We calculated the minimum optical phonon frequency and elastic constant C33 of 14 crystals of space group R3 with PBE, using VASP 6.6.1. The results are given in the table.

| crystal | min. optical phonon at Γ (cm⁻¹) | C33 (GPa) |
|---|---|---|
| Mg2TiGeO6 | 188.2 | 268.3 |
| Fe3RuSi4 | 185.4 | 418.7 |
| ScAl5N6 | 183.2 | 252.4 |
| ScAl2GaO6 | 180.9 | 325.4 |
| TaWMoN3 | 154.1 | 725.0 |
| Si5GeSnC5 | 139.7 | 386.0 |
| Co3IrSi4 | 134.9 | 391.7 |
| AlGaIn2O6 | 134.7 | 230.8 |
| Ru4SiGe3 | 124.0 | 344.8 |
| NaLiTa2O6 | 121.1 | 221.1 |
| LiNbMoO6 | 120.9 | 170.1 |
| LaSc3O6 | 112.4 | 194.4 |
| LaGa2BiO6 | 90.5 | 184.9 |
| Fe2SnPbO6 | 87.5 | 160.9 |

Of all entries, Mg2TiGeO6 has the highest minimum optical phonon frequency (188.2 cm⁻¹). Fe2SnPbO6 has the lowest (87.5 cm⁻¹). In general, a higher elastic constant C33 goes with a higher minimum optical phonon frequency, with some exceptions.

Compare TaWMoN3 and Mg2TiGeO6. The elastic constant C33 is 725.0 GPa for TaWMoN3 and 268.3 GPa for Mg2TiGeO6. The minimum optical phonon frequency of TaWMoN3, 154.1 cm⁻¹, is nevertheless lower than that of Mg2TiGeO6, 188.2 cm⁻¹. A second deviation occurs for Co3IrSi4 and ScAl5N6. Although the elastic constant C33 of Co3IrSi4 is higher (391.7 GPa against 252.4 GPa), its minimum optical phonon frequency is lower (134.9 cm⁻¹ against 183.2 cm⁻¹). Averaged over the 3 crystals that contain aluminium, the minimum optical phonon frequency is 166.3 cm⁻¹. The other crystals average 132.6 cm⁻¹.